## Density and volume per atom for a set of crystals of four elements

The table lists 12 crystals of four elements with their density and volume per atom, all calculated with PBEsol in VASP 6.6.1. Calculations of this kind do not show whether all of these crystals can be made. Some of them exist only on paper.

\begin{tabular}{lrrr}
\hline
crystal & structure & density (g/cm³) & volume per atom (Å³) \\
\hline
ZrTaZnPt & P4mm & 13.0 & 17.0 \\
Zr10AlGaPb6 & P-31m & 9.6 & 21.6 \\
Zr3HfWC5 & R3m & 9.6 & 12.0 \\
NbInPb2O6 & P4/mmm & 8.7 & 13.7 \\
BeHg2SeS2 & I-4m2 & 6.9 & 22.1 \\
CdCu2SnSe4 & Ama2 & 5.8 & 24.1 \\
Al3GaCu4O8 & P-3m1 & 5.4 & 10.2 \\
HfTi2SiO8 & Pmm2 & 5.2 & 11.4 \\
Sc2ZnGeO6 & I4/m & 5.2 & 10.4 \\
CsRbSnI6 & P4/nmm & 4.8 & 42.3 \\
YGaCu2S4 & I-4 & 4.2 & 20.3 \\
LiCdPS4 & I-4 & 2.9 & 22.9 \\
\hline
\end{tabular}

Sorted by volume per atom, the crystals show no clear pattern in their densities. Density in g/cm³ = 1.6605 × (mean atomic mass in u) / (volume per atom in Å³). The volume per atom ranges from 10.2 Å³ for Al3GaCu4O8 up to 42.3 Å³ for CsRbSnI6. The 4 crystals that contain oxygen have a mean volume per atom of 11.4 Å³, the others one of 22.8 Å³.